# Crystals that contain germanium and their calculated band gaps

The following values are calculated, not measured: band gaps for 8 crystals that contain germanium, obtained with AM05 in VASP. The crystal structures had been relaxed with PBE before these calculations. The mean atomic mass requires no calculation beyond the formula itself.

\begin{tabular}{lrrr}
\hline
crystal & structure & band gap (eV) & mean atomic mass (u) \\
\hline
NiPtRu2Ge4 & Pm & 0.0 & 93.3 \\
Pt4Si3Ge & Pm & 0.0 & 117.2 \\
CoPtSiGe & Pm & 0.0 & 88.7 \\
PdRuGe & P4/nmm & 0.0 & 93.4 \\
SiGe & Pnma & 0.2 & 50.4 \\
SiGeN2O & Cc & 3.6 & 28.9 \\
Zr2SiGeO8 & I-4 & 3.9 & 34.3 \\
Zr3GeO8 & I-42m & 4.0 & 39.5 \\
\hline
\end{tabular}

For the 3 crystals that contain oxygen, the band gap averages 3.8 eV. The remaining crystals average 0.0 eV. On the whole, the mean atomic mass runs against the band gap: where the band gap is larger, the mean atomic mass is usually lower. This does not hold for Zr3GeO8 and SiGeN2O. Although the band gap of Zr3GeO8 is larger (4.0 eV compared with 3.6 eV), its mean atomic mass is higher (39.5 u compared with 28.9 u).